This page collects calculated values of minimum direct gap, ionisation energy and electron affinity for 9 films that contain calcium. All calculations were carried out in VASP with PBEsol.

| crystal | crystal structure | film | minimum direct gap (eV) | ionisation energy (eV) | electron affinity (eV) |
|---|---|---|---|---|---|
| CaLiAlF6(11-20) | P312 | 5.0 Å | 6.23 | 8.36 | 2.12 |
| CaPbF4(010) | P2_1/m | 7.5 Å | 4.79 | 6.65 | 1.95 |
| BaCaH2Cl2(100) | – | 9 Å, Ca at the surface | 3.86 | 5.92 | 2.16 |
| CaMgTe2(11-20) | P3m1 | 4.7 Å | 2.72 | 5.52 | 2.98 |
| CaAl2O4(010) | P2_1/m | 5.7 Å | 3.84 | 5.46 | 1.63 |
| CaHF(110) | half-Heusler | 9.5 Å | 4.26 | 4.77 | 0.90 |
| SrCaCd4Sb4(010) | C2/m | 4.7 Å | 1.37 | 4.57 | 3.26 |
| CaMgC2N4(010) | C2/m | 5.2 Å | 2.87 | 4.48 | 1.74 |
| SrCaH4(010) | Pmc2_1 | 13.9 Å | 2.77 | 3.87 | 1.10 |

The ionisation energies and minimum direct gaps broadly follow each other: where the ionisation energy is higher, the minimum direct gap is mostly larger too. One departure concerns CaMgTe2(11-20) and CaHF(110). The ionisation energy is 5.52 eV for CaMgTe2(11-20) and 4.77 eV for CaHF(110), while the minimum direct gap is 2.72 eV and 4.26 eV respectively, so the minimum direct gap of CaMgTe2(11-20) is smaller despite the higher ionisation energy.